The table lists the outward shift of the neighbours, defect formation energy and maximum shift of a host atom of 13 tellurium vacancies, calculated with PBE in the unnamed plane-wave code.

```
crystal,crystal structure,defect,mean outward shift of neighbours (Å),defect formation energy (eV),max. shift of a host atom (Å)
MoTe2,–,"Te vacancy (site 2 of 2), sheet, cell of 35 atoms",0.09,1.738,0.14
In2Te3,Immm,"Te vacancy (site 4 of 4), cell of 29 atoms",0.06,-0.746,0.18
Pt3Te4,R-3m,"Te vacancy (site 1 of 2), cell of 27 atoms",0.08,2.076,0.30
In2TeSe,P4/mmm,"Te vacancy, cell of 31 atoms",-0.29,0.824,0.30
AlAgTe2,R-3m,"Te vacancy, cell of 51 atoms",0.19,0.783,0.30
BiSbTe3,–,"Te vacancy (next to 3 Bi and 3 Sb), sheet, cell of 34 atoms",-0.06,1.569,0.38
Bi2Sb2Te5Se,Cm,"Te vacancy (site 3 of 5), cell of 29 atoms",-0.08,1.351,0.38
ZrTiTe2Se2,–,"Te vacancy (next to 2 Ti and 1 Zr), sheet, cell of 35 atoms",0.36,1.327,0.39
Mg2Cd4TeS5,P3m1,"Te vacancy, cell of 47 atoms",-0.25,2.644,0.49
ZnCdTe2,R3m,"Te vacancy (next to 3 Cd and 1 Zn), cell of 27 atoms",-0.38,1.991,0.77
Hf2Te3S3,–,"Te vacancy (next to 1 S), sheet, cell of 31 atoms",-0.82,-0.151,0.83
CdTe,zinc blende,"Te vacancy, cell of 31 atoms",-0.09,1.551,0.92
ZrTe5,–,"Te vacancy (next to 1 Te and 2 Zr), sheet, cell of 35 atoms",-0.40,0.180,1.35
```

Of all entries, the Te vacancy in ZrTiTe2Se2 reaches the largest outward shift of the neighbours (0.36 Å), while the Te vacancy in Hf2Te3S3 shows the smallest (-0.82 Å). Crystals with a larger outward shift of the neighbours mostly have a smaller maximum shift of a host atom. Counter to this tendency, the maximum shift of a host atom of the Te vacancy in ZrTiTe2Se2 (0.39 Å) is larger than that of the Te vacancy in In2Te3 (0.18 Å), even though the outward shift of the neighbours of the Te vacancy in ZrTiTe2Se2 is larger (0.36 Å vs 0.06 Å). The comparison of the Te vacancy in BiSbTe3 with the Te vacancy in In2TeSe gives another counterexample. Although the Te vacancy in BiSbTe3 has the larger outward shift of the neighbours of the two (-0.06 Å against -0.29 Å), its maximum shift of a host atom is larger than that of the Te vacancy in In2TeSe, at 0.38 Å against 0.30 Å.

The report treats the defects as neutral and takes the pure elements as the source and sink of exchanged atoms.